### The density and birefringence of crystals that contain oxygen

We computed the density and birefringence of 11 crystals that contain oxygen at the LDA level in the unnamed code, and the table gathers the values. We include the mean atomic mass for reference. It is obtained from the formula, not computed.

```json
[
  {"crystal": "TiZnO3", "structure": "R-3", "density (g/cm³)": 5.42, "birefringence, extraordinary less ordinary index": -0.24, "mean atomic mass (u)": 32.2},
  {"crystal": "ScVO4", "structure": "I4_1/a", "density (g/cm³)": 4.45, "birefringence, extraordinary less ordinary index": -0.17, "mean atomic mass (u)": 26.6},
  {"crystal": "CdTiO3", "structure": "R-3", "density (g/cm³)": 6.11, "birefringence, extraordinary less ordinary index": -0.16, "mean atomic mass (u)": 41.7},
  {"crystal": "ZrTiO4", "structure": "I-4m2", "density (g/cm³)": 4.52, "birefringence, extraordinary less ordinary index": -0.15, "mean atomic mass (u)": 33.8},
  {"crystal": "AlInO3", "structure": "P6_3/mmc", "density (g/cm³)": 5.94, "birefringence, extraordinary less ordinary index": -0.06, "mean atomic mass (u)": 38.0},
  {"crystal": "Na3ClO", "structure": "Pm-3m", "density (g/cm³)": 2.38, "birefringence, extraordinary less ordinary index": 0.00, "mean atomic mass (u)": 24.1},
  {"crystal": "HfTiO4", "structure": "F-43m", "density (g/cm³)": 3.05, "birefringence, extraordinary less ordinary index": 0.00, "mean atomic mass (u)": 48.4},
  {"crystal": "HfGeO4", "structure": "F-43m", "density (g/cm³)": 3.53, "birefringence, extraordinary less ordinary index": 0.00, "mean atomic mass (u)": 52.5},
  {"crystal": "Ba2HfTiO6", "structure": "Fm-3m", "density (g/cm³)": 7.60, "birefringence, extraordinary less ordinary index": 0.00, "mean atomic mass (u)": 59.7},
  {"crystal": "HfO2", "structure": "P3_121", "density (g/cm³)": 4.89, "birefringence, extraordinary less ordinary index": 0.02, "mean atomic mass (u)": 70.2},
  {"crystal": "WTeO6", "structure": "R-3", "density (g/cm³)": 7.14, "birefringence, extraordinary less ordinary index": 0.08, "mean atomic mass (u)": 50.9}
]
```

The mean atomic mass and the birefringence largely go together in this set: a higher mean atomic mass usually comes with a higher birefringence. The trend does not hold for CdTiO3 and Na3ClO. Although the mean atomic mass of CdTiO3 is higher (41.7 u versus 24.1 u), its birefringence (-0.16) is lower than that of Na3ClO (0.00).